**Band gaps of crystals that contain indium**

The band gaps below are computed values. We got them with vdW-DF2 in SIESTA, for 12 crystals that contain indium. We didn't relax the structures in this step. They'd been relaxed with PBE before. Everything is calculated except the mean atomic mass. That one you read off the formula.

| crystal | structure | band gap (eV) | mean atomic mass (u) |
|---|---|---|---|
| In4CuAg | I422 | 0.00 | 105.12 |
| ZnIn4CdO8 | F-43m | 0.98 | 54.65 |
| AlIn5As4P2 | Pm | 0.00 | 80.23 |
| LuGaIn2O6 | R3 | 1.91 | 57.03 |
| HfIn2CdO6 | P-6m2 | 0.00 | 61.65 |
| Y2In | P6_3/mmc | 0.00 | 97.54 |
| YAlIn2N4 | Cm | 0.83 | 50.19 |
| In2AgAu6Pd | P3m1 | 0.00 | 162.57 |
| AlGaIn2P4 | R3m | 0.79 | 56.28 |
| YInB2N4 | Cm | 0.74 | 35.17 |
| ScInN2 | C2/m | 1.44 | 46.95 |
| MgHfIn2O6 | P-6m2 | 0.26 | 52.84 |

Split the table. The 3 crystals that contain nitrogen have a mean band gap of 1.00 eV. The others have 0.44 eV. The band gap and the mean atomic mass mostly pull in opposite directions. The crystals with the larger band gap tend to have the lower mean atomic mass. But look at LuGaIn2O6 and YInB2N4. LuGaIn2O6 has the larger band gap, 1.91 eV against 0.74 eV. Yet its mean atomic mass is higher: 57.03 u against 35.17 u.